Calculations with rev-vdW-DF2 in VASP 6.6.1 gave the effective electron mass, lattice parameter a and effective hole mass of the 7 crystals with the rock-salt structure shown below. Mean atomic mass is determined by the formula and was not calculated.

| crystal | electron mass (mₑ) | a (Å) | hole mass (mₑ) | mean atomic mass (u) |
|---|---|---|---|---|
| PbS | 0.15 | 5.9639 | 0.1 | 119.6 |
| BaS | 0.44 | 6.3749 | 0.6 | 84.7 |
| CaTe | 0.35 | 6.3386 | 0.3 | 83.8 |
| BaO | 0.50 | 5.5272 | 1.0 | 76.7 |
| SrS | 0.41 | 6.0129 | 0.5 | 59.8 |
| MgS | 0.34 | 5.1981 | 0.5 | 28.2 |
| MgO | 0.35 | 4.2218 | 0.9 | 20.2 |

At the two ends of the range in effective hole mass stand BaO, with 1.0 mₑ, and PbS, with 0.1 mₑ. Where the effective electron mass is larger, the effective hole mass is mostly larger too. Compare CaTe and MgS. The effective electron mass is larger for CaTe (0.35 mₑ) than for MgS (0.34 mₑ), while the effective hole mass is smaller for CaTe (0.3 mₑ) than for MgS (0.5 mₑ). Crystals that contain sulfur, 4 in number, show a mean effective hole mass of 0.4 mₑ, while the others show 0.7 mₑ.